### Computed distance to the site's neighbours, change in volume per atom and substitution energy of chlorine-doped crystals

The table lists the distance to the site's neighbours, change in volume per atom and substitution energy of 8 chlorine-doped crystals, calculated with LDA in CP2K 2026.2.

```
crystal    crystal structure                      defect  mean distance to neighbours (Å)  change in volume (%)  substitution energy (eV)
SbSBr                   Pnma  Cl-doped, cell of 24 atoms                            2.804                  −0.6                      −0.1
PbSb2Te4                R-3m  Cl-doped, cell of 28 atoms                            2.928                  −0.4                      −0.4
Bi4Se3                  R-3m  Cl-doped, cell of 28 atoms                            2.931                   0.4                      −0.4
GeBi4Te7               P-3m1  Cl-doped, cell of 36 atoms                            2.983                  −0.2                      −0.4
Sb2Te2Se                 P-1  Cl-doped, cell of 30 atoms                            3.081                   0.4                      −0.5
Sb4Te3Se3                P-1  Cl-doped, cell of 30 atoms                            3.119                   1.0                      −0.6
Sn3Se4S2               P-3m1  Cl-doped, cell of 36 atoms                            2.767                   0.0                      −1.1
Bi2Se                  P-3m1  Cl-doped, cell of 36 atoms                            3.187                   1.0                      −1.4
```

A larger change in volume per atom usually goes with a larger distance to the site's neighbours in this set. The trend fails for Cl-doped Sn3Se4S2 against Cl-doped PbSb2Te4: Cl-doped Sn3Se4S2 leads in change in volume per atom (0.0 % against −0.4 %), but its distance to the site's neighbours is smaller (2.767 Å against 2.928 Å). For the 5 crystals that contain selenium, the change in volume per atom averages 0.6 %. The rest average −0.4 %.

We treat the defects as neutral and take their energies for atoms exchanged with the pure elements.